Computed minimum direct gaps of crystals that contain tellurium

The table below lists the minimum direct gaps of 12 crystals that contain tellurium, calculated with PBE in Quantum ESPRESSO 7.5. Structural relaxation was done separately, with PBEsol, prior to the calculations reported here. No calculation lies behind the mean atomic mass, which is determined by the composition given in the formula.

```
crystal     structure  minimum direct gap (eV)  mean atomic mass (u)
Ta2Te2O9         Fdd2                     3.13                 58.55
MgZnTe2           R3m                     1.41                 86.22
MgZn5Te6           R3                     1.39                 93.07
AlInCdTe4         I-4                     1.25                109.23
Sr2PdTeO6        I4/m                     1.17                 50.53
Ba3GeTe4        Pm-3m                     1.04                124.38
In2Te3           P6_1                     0.87                122.49
PbTe        rock salt                     0.68                167.40
NaSbTe2          P3m1                     0.46                 99.99
Pb5TeSe2S2       I4mm                     0.39                138.57
Pb4TeSe3         R-3m                     0.38                149.16
TlBiTeSe          R3m                     0.23                154.98
```

At 3.13 eV, the minimum direct gap of Ta2Te2O9 is the largest listed, whereas that of TlBiTeSe, at 0.23 eV, is the smallest. There is a broad tendency for the mean atomic mass to move opposite to the minimum direct gap, so that a larger minimum direct gap mostly comes with a lower mean atomic mass.

Compare Ba3GeTe4 with NaSbTe2. The former has the larger minimum direct gap, 1.04 eV against 0.46 eV, but its mean atomic mass is higher, 124.38 u against 99.99 u. A mean minimum direct gap of 0.33 eV is found for the 3 crystals that contain selenium, compared with 1.27 eV for all other entries.